Listed below are 10 point defects in crystals that contain selenium together with their distance to the site's neighbours, maximum gap near the Fermi level and change in volume per atom. The values come from r2SCAN+D3(BJ) calculations performed in VASP 6.6.1.

| crystal | crystal structure | defect | mean distance to neighbours (Å) | max. gap near the Fermi level (eV) | change in volume (%) |
|---|---|---|---|---|---|
| Sn2SeS3 | P3m1 | 5.56% I | 3.035 | 0.68 | 2.9 |
| Sb2TeSe2 | R3m | 14.3% Bi | 2.992 | 0.45 | 0.2 |
| Sn2Se3S | P2/m | Cl-doped, cell of 24 atoms | 2.793 | 0.69 | 0.8 |
| MoSeS | P-3m1 | 8.33% Sb | 2.771 | 0.36 | 0.8 |
| Al2TeSe | P6_3mc | Sb-doped, cell of 32 atoms | 2.613 | 0.73 | 0.8 |
| SiSe2 | P2_1/c | 3.12% Cl | 2.601 | 1.38 | 0.9 |
| HfSeS | P-3m1 | Zr-doped, cell of 24 atoms | 2.573 | 0.62 | 0.3 |
| WSeS | Pm | 25% Cl | 2.552 | 0.36 | 0.6 |
| InSe | P-6m2 | 6.25% Re | 2.462 | 0.33 | -1.3 |
| WMoSe2S2 | Pm | 25% P | 2.402 | 0.27 | -0.4 |

There is a general tendency for the change in volume per atom to increase along with the maximum gap near the Fermi level, with some departures from it. Zr-doped HfSeS and MoSeS with 8.33% Sb run counter to this tendency. Zr-doped HfSeS has the larger maximum gap near the Fermi level of the two, 0.62 eV against 0.36 eV, but a smaller change in volume per atom, 0.3 % against 0.8 %. For Sn2SeS3 with 5.56% I the maximum gap near the Fermi level is 0.68 eV and the change in volume per atom 2.9 %. For Cl-doped Sn2Se3S the values are 0.69 eV and 0.8 %, so only the change in volume per atom differs appreciably. The maximum gaps near the Fermi level range from 0.27 eV for WMoSe2S2 with 25% P to 1.38 eV for SiSe2 with 3.12% Cl.